## Mean nearest-neighbour distance and surface energy of films that contain nickel

All values below are calculated results, not measurements: mean nearest-neighbour distance and surface energy of 11 films that contain nickel, obtained with SevenNet-l3i5 using SevenNet.

\begin{tabular}{lrrrr}
\hline
crystal & crystal structure & film & mean nearest-neighbour distance (Å) & surface energy (J/m²) \\
\hline
NiSb2(010) & Pnnm & 12.7 Å & 2.5375 & 0.63 \\
TiNiGe(001) & Pnma & 10.6 Å & 2.4448 & 1.84 \\
TiAlNiRu(110) & P4mm & 10.7 Å & 2.5213 & 1.59 \\
CrNiTe2(010) & Imm2 & 5.7 Å & 2.6315 & 0.74 \\
NiRuGe2(001) & P2\_1 & 9.5 Å & 2.4493 & 1.47 \\
NiPtRu2(010) & C2/m & 5.4 Å & 2.4961 & 2.16 \\
NiSi(001) & Pnma & 5.5 Å & 2.2806 & 1.75 \\
Ni2SiGe(110) & Pmm2 & 6.9 Å & 2.3137 & 0.65 \\
NiTe(11-20) & NiAs type & 4.0 Å & 2.4947 & 0.30 \\
Ni2PtSi6(11-20) & P-3m1 & 7.9 Å & 2.3527 & 1.05 \\
TaNi3(100) & Pmmn & 4.3 Å & 2.4451 & 1.53 \\
\hline
\end{tabular}

The mean nearest-neighbour distance of CrNiTe2(010) is the largest in the set (2.6315 Å), and that of NiSi(001) is the smallest (2.2806 Å). There is no discernible trend of mean nearest-neighbour distance with surface energy among these entries.